The elastic constant C44 and lattice parameter a given here for 6 crystals with the antifluorite structure were obtained by calculation, with LDA as the method and the unnamed code as the code. The mean atomic mass listed here is derived from the formula, not computed by the workflow.

| crystal | mean atomic mass (u) | C44 (GPa) | a (Å) |
|---|---|---|---|
| Mg2Si | 25.56 | 48 | 6.2601 |
| Mg2Ge | 40.41 | 47 | 6.2863 |
| Zn2Si | 52.95 | 31 | 5.7487 |
| Mg2Sn | 55.77 | 34 | 6.6635 |
| Zn2Ge | 67.80 | 20 | 5.8637 |
| Zn2Sn | 83.16 | 1 | 6.2378 |

- Among all entries, Mg2Si shows the highest elastic constant C44 and Zn2Sn the lowest elastic constant C44, with values of 48 GPa and 1 GPa respectively.
- As a broad tendency, the crystals with a higher mean atomic mass are the ones with a lower elastic constant C44, though not in every case.
- The comparison between Mg2Sn and Zn2Si departs from this pattern, since Mg2Sn has the higher mean atomic mass, 55.77 u against 52.95 u, while its elastic constant C44 is higher, 34 GPa against 31 GPa.
- The elastic constant C44 drops steadily through the series Mg2Si 48 GPa, Mg2Ge 47 GPa, Mg2Sn 34 GPa, where one element is replaced by the next one down its group.
- The 3 crystals that contain zinc have a mean elastic constant C44 of 17 GPa, while the remaining crystals average 43 GPa.